The table below lists elastic constant C13 and minimum optical phonon frequency for 11 crystals that contain hafnium, calculated with PET-OMat-S in UPET.

```
crystal    structure  C13 (GPa)  min. optical phonon at Γ (cm⁻¹)
HfCdBi2         R-3m      12.18                             12.7
Hf4BS2N        P-3m1      93.19                             70.5
Zr4HfC2N3       R-3m     139.72                             84.7
Hf2Ni3S2        R-3m     104.06                            -44.9
HfZnGa2N4      I-42m     124.06                            152.9
HfGe2Sn        P-4m2      48.46                             37.1
ZrHf4C5       I4/mmm     106.01                             86.5
ZrHfNbN3        P3m1     203.10                            113.9
HfNbWC3         P3m1     189.78                             87.2
HfNiSi2       P4/mmm      96.49                            -84.6
HfGeO4         I-4m2     131.89                            134.5
```

Broadly, a higher minimum optical phonon frequency comes with a higher elastic constant C13 in this table, although the pattern is not strict. Compare HfZnGa2N4 and HfNbWC3: minimum optical phonon frequency 152.9 cm⁻¹ and 87.2 cm⁻¹, elastic constant C13 124.06 GPa and 189.78 GPa. Here the crystal with the higher minimum optical phonon frequency has the lower elastic constant C13, against the trend.

A reminder on reading the phonon table: frequencies given as negative numbers are imaginary frequencies, and they show that the structure is unstable in this form. Whether all of these crystals can be made is not something these calculations can tell. Some exist only on paper.